**Calculated maximum atomic spin moment and mean nearest-neighbour distance of films with (100) faces**

Listed below are the maximum atomic spin moment and mean nearest-neighbour distance of 9 films with (100) faces. None of the values is taken from experiment: each was calculated with PBE, with GPAW 26.7.0 used for the runs.

\begin{tabular}{lrrrr}
\hline
crystal & crystal structure & film & max. spin moment of an atom (μB) & mean nearest-neighbour distance (Å) \\
\hline
VO2(100) & rutile & 4.6 Å & 1.0 & 1.806 \\
NbVO4(100) & Imm2 & 6.0 Å & 1.6 & 1.845 \\
MnFe6(100) & C2/m & 8.9 Å & 2.7 & 2.432 \\
Fe2As(100) & P4/nmm & 9.2 Å & 2.6 & 2.434 \\
TaVSe4(100) & Cmmm & 8.7 Å & 1.6 & 2.453 \\
MnGaGe(100) & P4/nmm & 3.9 Å & 3.1 & 2.520 \\
Mn2Al5(100) & P4/mbm & 8.8 Å & 2.8 & 2.589 \\
VAl3(100) & I4/mmm & 3.8 Å & 1.4 & 2.659 \\
CeAl2Ga2(100) & I4/mmm & 4.2 Å & 0.8 & 2.736 \\
\hline
\end{tabular}

No clear relation between the maximum atomic spin moment and the mean nearest-neighbour distance can be seen in this table. The largest mean nearest-neighbour distance in the table is found for CeAl2Ga2(100), at 2.736 Å, and the smallest mean nearest-neighbour distance for VO2(100), at 1.806 Å.